The table holds density of states near the Fermi level and volume per atom for 15 crystals that contain germanium. The values come from r2SCAN-L calculations run in VASP 6.6.1.

```
crystal    structure  DOS within 0.2 eV of the Fermi level (states/eV per atom)  volume per atom (Å³)
Ru4SiGe       P4/mmm                                                      1.322                 15.33
Mo2SiGe         Cmmm                                                      0.860                 15.07
MoGe           P2_13                                                      0.756                 15.51
W2SiGe          Cmmm                                                      0.689                 15.12
Ni3Ge     Cu3Au type                                                      0.617                 11.23
Ge3Sn          Fm-3m                                                      0.615                 21.20
MnCoAuGe       F-43m                                                      0.610                 15.05
VGe            P2_13                                                      0.532                 14.34
NbGe           P2_13                                                      0.444                 17.08
Ti2NbGe6        C222                                                      0.359                 16.03
MnCoPtGe       F-43m                                                      0.319                 13.94
TaGe           P2_13                                                      0.309                 16.84
Pt4SiGe       P4/mmm                                                      0.273                 16.43
MnCoIrGe       F-43m                                                      0.262                 13.15
GeSnP2         I-42d                                                      0.185                 22.87
```

Knowing the density of states near the Fermi level of a crystal in this table says little about its volume per atom.